I calculated the elastic constant C12, elastic constant C13 and mean nearest-neighbour distance for 12 crystals of space group P4mm that contain palladium with PET-OMat-S, using UPET, and put the results in the table below.

```
crystal      C12 (GPa)  C13 (GPa)  mean nearest-neighbour distance (Å)
Ba2Pd4Bi3P       21.43       39.9                                 2.84
Au5Pd3          120.82      144.8                                 2.83
Ba2Pd4Sb3P       27.37       39.4                                 2.81
Ba2Pd4As3P       23.77       42.3                                 2.71
FePdRh2          65.40      131.3                                 2.66
Co3Pd3Sb2       108.94      112.4                                 2.65
Mn2Ni3Pd3       115.82      125.5                                 2.57
MnFe6PdPt2      101.75      151.0                                 2.56
MnNi4Pd2Pt      137.35      133.1                                 2.56
MnFe4Ni3Pd2      63.02      149.4                                 2.55
CoNi4Pd2Pt      146.58      154.6                                 2.52
Co2Pd2RuSi5     135.97      155.4                                 2.49
```

Going up in elastic constant C13, the mean nearest-neighbour distance mostly goes down: a higher elastic constant C13 tends to come with a smaller mean nearest-neighbour distance. Au5Pd3 and Co3Pd3Sb2 go against it. The elastic constant C13 of Au5Pd3 is higher than that of Co3Pd3Sb2 (144.8 GPa and 112.4 GPa), but the mean nearest-neighbour distance of Au5Pd3 is larger: 2.83 Å compared with 2.65 Å. For Ba2Pd4As3P 2.71 Å, Ba2Pd4Sb3P 2.81 Å, Ba2Pd4Bi3P 2.84 Å, where only one element is replaced by the next one down its group, the mean nearest-neighbour distance increases steadily.